### Calculated ionisation energy, electron affinity and minimum direct gap of films that contain magnesium

Calculations with HSE06 in VASP gave the ionisation energy, electron affinity and minimum direct gap of 10 films that contain magnesium. The table shows the results. The geometries come from an earlier relaxation with PBE.

\begin{tabular}{lrrrrr}
\hline
crystal & crystal structure & film & ionisation energy (eV) & electron affinity (eV) & minimum direct gap (eV) \\
\hline
MgSiN2(010) & Pna2\_1 & 6.5 Å & 6.25 & 2.392 & 4.231 \\
Mg2SeS(11-20) & R3m & 10.3 Å & 6.80 & 3.031 & 3.767 \\
Mg4CdO5(010) & Immm & 8.8 Å & 6.01 & 2.507 & 3.511 \\
MgZnO2(11-20) & R3m & 8.2 Å & 6.68 & 3.289 & 3.409 \\
MgTe(110) & zinc blende & 20.7 Å & 6.39 & 3.193 & 3.192 \\
SrMgTeSe(11-20) & R3m & 4.3 Å & 5.28 & 2.419 & 2.857 \\
Mg2ZnO3(001) & Immm & 13.6 Å & 5.46 & 2.616 & 2.847 \\
MgZn2Te3(11-20) & P3m1 & 8.9 Å & 5.98 & 3.217 & 2.763 \\
MgHg2Te2Se(100) & I-4m2 & 4.6 Å & 5.91 & 3.939 & 1.970 \\
CaMg2Bi2(11-20) & – & 10 Å, Bi at the surface & 4.38 & 3.305 & 1.078 \\
\hline
\end{tabular}

The electron affinity is largest for MgHg2Te2Se(100), at 3.939 eV. It is smallest for MgSiN2(010), at 2.392 eV. Crystals with a larger electron affinity mostly have a smaller minimum direct gap. An exception is Mg2SeS(11-20). Its electron affinity of 3.031 eV is larger than the 2.419 eV of SrMgTeSe(11-20). Its minimum direct gap of 3.767 eV is larger than the 2.857 eV of SrMgTeSe(11-20). Compare MgSiN2(010) and SrMgTeSe(11-20). Their electron affinity is almost equal, at 2.392 eV and 2.419 eV. Their minimum direct gap differs, at 4.231 eV and 2.857 eV.